This table collects 9 films with (111) faces together with their density of states near the Fermi level, surface energy and work function. The values come from calculations with r2SCAN, run in GPAW 26.7.0.

| crystal | crystal structure | film | DOS within 0.2 eV of the Fermi level (states/eV per atom) | surface energy (J/m²) | work function (eV) |
|---|---|---|---|---|---|
| Al2Au(111) | antifluorite | 10.4 Å | 0.5 | 1.2 | 4.2 |
| AgAu3(111) | Cu3Au type | 7.0 Å | 0.5 | 0.9 | 5.0 |
| TiAl3(111) | Cu3Au type | 6.8 Å | 0.5 | 1.2 | 4.6 |
| Cr(111) | bcc | 11.4 Å | 0.9 | 3.9 | 4.2 |
| CoSi2(111) | fluorite | 9.2 Å | 0.7 | 1.7 | 5.3 |
| Ru2P(111) | antifluorite | 6.3 Å | 1.3 | 1.9 | 4.6 |
| YGa3(111) | Cu3Au type | 7.3 Å | 0.6 | 1.0 | 4.0 |
| HgPt3(111) | Cu3Au type | 11.5 Å | 1.0 | 1.2 | 5.2 |
| Rh(111) | fcc | 11.1 Å | 1.6 | 2.2 | 5.1 |

Crystals with a higher density of states near the Fermi level mostly have a higher surface energy as well. Ru2P(111) and Cr(111) go against this. With 1.3 states/eV per atom, Ru2P(111) has the higher density of states near the Fermi level (for Cr(111) it is 0.9 states/eV per atom), but the surface energy of Ru2P(111), 1.9 J/m², is lower than that of Cr(111), 3.9 J/m². Of all the crystals in the table, Cr(111) has the highest surface energy, 3.9 J/m², and AgAu3(111) has the lowest, 0.9 J/m².